**Crystals of three elements: maximum atomic spin moment and density of states near the Fermi level**

Here are 9 crystals of three elements. The columns show maximum atomic spin moment and density of states near the Fermi level. These are calculated values. The method is PBE, and the program is FLEUR. A separate method was used for the structures. They were relaxed with PBEsol first.

```
crystal            max. spin moment of an atom (μB)  DOS within 0.2 eV of the Fermi level (states/eV per atom)
Fe2Co3Ni3 (P-4m2)                               2.7                                                       0.74
FeCoNi2 (Pmma)                                  2.7                                                       0.69
Co3Ni3Pt (R3m)                                  1.8                                                       1.23
FeAgO2 (R-3m)                                   1.0                                                       0.84
LaCeH6 (R-3m)                                   0.9                                                       0.87
Ni3Pd2Pt3 (Pmmm)                                0.8                                                       1.59
KTiSe2 (R3m)                                    0.7                                                       0.45
VBeFe2 (Heusler)                                0.5                                                       0.81
Cu2PtRh (P3m1)                                  0.3                                                       0.99
```

The density of states near the Fermi level and the maximum atomic spin moment show no clear relation in this table. Split the table into two groups. The 3 crystals that contain cobalt have a mean maximum atomic spin moment of 2.4 μB. The rest average 0.7 μB.